## Results for crystals of space group Cmc2_1 that contain nitrogen: static permittivity, electronic permittivity and lattice parameter c

The table below lists the static permittivity, electronic permittivity and lattice parameter c of 6 crystals of space group Cmc2_1 that contain nitrogen, all calculated with PBE in the unnamed plane-wave code.

\begin{tabular}{lrrr}
\hline
crystal & static relative permittivity & electronic relative permittivity & c (Å) \\
\hline
Al2BN3 & 9.56 & 4.7 & 4.6804 \\
Al3BN4 & 9.83 & 4.8 & 4.7629 \\
NaGe2N3 & 10.00 & 5.2 & 5.1900 \\
B3PN2 & 8.43 & 6.7 & 4.5959 \\
Ga3PN2 & 13.05 & 8.2 & 5.5946 \\
B3P2N & 9.26 & 8.4 & 4.9441 \\
\hline
\end{tabular}

Ga3PN2 has the largest lattice parameter c in the table, at 5.5946 Å, and B3PN2 has the smallest lattice parameter c, at 4.5959 Å. Crystals with a higher static permittivity mostly show a larger lattice parameter c too, although not every pair need follow this. One departure concerns Al2BN3 and B3P2N. With 9.56, Al2BN3 has a higher static permittivity than B3P2N with 9.26, but its lattice parameter c is smaller: 4.6804 Å compared with 4.9441 Å.